Using SevenNet-0 as implemented in SevenNet, the Debye temperature and bulk modulus were calculated for 16 crystals of space group P-3m1. The results are shown below.

```
crystal     elastic Debye temperature (K)  bulk modulus (GPa)
Mg3SO2                             595.27                95.4
AlGa2F9                            570.41               112.8
HfTi2N3                            567.73               277.6
WMo2N3                             521.77               373.5
Nb8C7N                             512.67               293.0
Ba3TiTa2O9                         443.64               155.2
Ba3Nb2SnO9                         441.42               120.6
MnFe2Ni9                           389.28               179.8
AlCoCu2                            374.45               155.6
AlMo4P2C                           363.62               203.1
CoNiP2                             362.27               211.9
Fe3Co2Pd                           351.28               143.7
ScInCu2O4                          349.47               128.8
Zr2MoN3                            338.38               265.8
YBiO3                              278.28               127.0
PdPtTe2                            108.59               102.8
```

In this set, no crystal has a bulk modulus above that of WMo2N3 (373.5 GPa), and none has one below that of Mg3SO2 (95.4 GPa). For this set, the bulk modulus and the Debye temperature appear to be unrelated. The 4 crystals that contain nitrogen have a mean bulk modulus of 302.5 GPa. The others have a mean of 144.7 GPa.